The band gap, mean nearest-neighbour distance and surface energy of films with (001) faces, as calculated

All values in the table come from r2SCAN+D3(BJ) calculations in the unnamed code, and they cover the band gap, mean nearest-neighbour distance and surface energy of 7 films with (001) faces.

```
crystal        crystal structure    film  band gap (eV)  mean nearest-neighbour distance (Å)  surface energy (J/m²)
BaTiS4(001)                 C2/c  13.9 Å            1.5                                2.315                    0.4
RuP3(001)                    P-1   3.6 Å            0.0                                2.229                    1.7
HfO2(001)                 P2_1/c  13.1 Å            4.3                                2.020                    1.9
SiO2(001)                 rutile   8.0 Å            3.5                                1.685                    3.1
Na2Be2O3(001)             P2_1/c   9.8 Å            3.8                                1.771                    1.2
Ti2AlO5(001)                Cmcm  19.3 Å            0.0                                1.860                    1.9
Sr5TeSe4(001)               I4/m   9.4 Å            2.6                                3.103                    0.5
```

Where the surface energy is higher, the mean nearest-neighbour distance tends to be smaller. Compare HfO2(001) with Na2Be2O3(001). The surface energy of HfO2(001) is higher (1.9 J/m² against 1.2 J/m²), and still its mean nearest-neighbour distance of 2.020 Å is larger than that of Na2Be2O3(001), which is 1.771 Å. Sr5TeSe4(001) has the largest mean nearest-neighbour distance in the table, at 3.103 Å, and SiO2(001) the smallest, at 1.685 Å.